Table of outward shift of the neighbours, defect formation energy and maximum shift of a host atom for point defects in crystals that contain nitrogen

The table lists outward shift of the neighbours, defect formation energy and maximum shift of a host atom for 18 point defects in crystals that contain nitrogen, calculated with PET-MAD-S 1.6 in UPET 0.3.1.

| crystal | crystal structure | defect | mean outward shift of neighbours (Å) | defect formation energy (eV) | max. shift of a host atom (Å) |
|---|---|---|---|---|---|
| Al2GaAs2N | Imm2 | Ga vacancy, cell of 29 atoms | 0.5 | 2.7 | 0.930 |
| Al2Ga2AsN3 | Cm | Al vacancy (next to 4 N), cell of 31 atoms | 0.4 | 5.1 | 0.895 |
| AlGa3As2N2 | Cmm2 | As-on-Ga antisite (site 1 of 2), cell of 32 atoms | 0.4 | 1.8 | 0.378 |
| ScCu2IN2 | P-6m2 | Sc vacancy, cell of 23 atoms | 0.2 | 4.8 | 0.559 |
| Al3Ga3P5N | Cm | P-on-Ga antisite (next to 2 N and 2 P), cell of 36 atoms | 0.2 | 1.8 | 0.430 |
| Hf2CN | C2/m | Hf vacancy (site 2 of 3), cell of 23 atoms | 0.1 | 6.2 | 0.168 |
| Zr4HfN5 | C2/m | Zr vacancy (site 1 of 2), cell of 29 atoms | 0.1 | 2.4 | 0.110 |
| Zr2HfCN2 | P3m1 | Zr vacancy (next to 3 C and 3 N), cell of 23 atoms | 0.1 | 5.1 | 0.126 |
| Hf2NbMoN4 | P-6m2 | Mo vacancy, cell of 31 atoms | 0.1 | −0.1 | 0.086 |
| HfTi3N4 | R-3m | Ti vacancy (site 2 of 2), cell of 31 atoms | 0.1 | 3.0 | 0.099 |
| Zr2Ti3N5 | R-3m | Zr-on-Ti antisite (site 1 of 2), cell of 40 atoms | 0.1 | 0.2 | 0.065 |
| ScTi3N4 | Pm-3m | N vacancy (next to 2 Sc and 4 Ti), cell of 31 atoms | 0.0 | 3.3 | 0.077 |
| TiNb2CN2 | I4mm | N vacancy (next to 2 Nb and 4 Ti), cell of 29 atoms | 0.0 | 2.5 | 0.132 |
| Hf2TiN3 | C2/m | Hf-on-Ti antisite, cell of 36 atoms | 0.0 | 0.1 | 0.054 |
| Zr2TiN3 | P-3m1 | N vacancy (next to 6 Zr), cell of 23 atoms | 0.0 | 3.0 | 0.036 |
| VW2N3 | Amm2 | N vacancy (next to 6 W), cell of 29 atoms | 0.0 | 0.7 | 0.047 |
| ZrTi3N4 | Pm-3m | Ti-on-Zr antisite, cell of 32 atoms | 0.0 | −0.5 | 0.050 |
| GaInAsN | P3m1 | As vacancy, cell of 35 atoms | −0.2 | 2.3 | 0.403 |

Crystals with a larger outward shift of the neighbours tend to have a larger maximum shift of a host atom. Against the trend, the Zr-on-Ti antisite in Zr2Ti3N5, although its outward shift of the neighbours (0.1 Å) is larger than that of the As vacancy in GaInAsN (−0.2 Å), has a maximum shift of a host atom of 0.065 Å, which is smaller than the 0.403 Å of the As vacancy in GaInAsN. For the 4 entries that contain aluminium, the mean maximum shift of a host atom is 0.658 Å, compared with 0.144 Å for all other entries. The N vacancy in Zr2TiN3 has the smallest maximum shift of a host atom in the table, at 0.036 Å. The largest maximum shift of a host atom, 0.930 Å, is found for the Ga vacancy in Al2GaAs2N. The energies listed are for neutral defects, with the pure elements as the reservoir for exchanged atoms.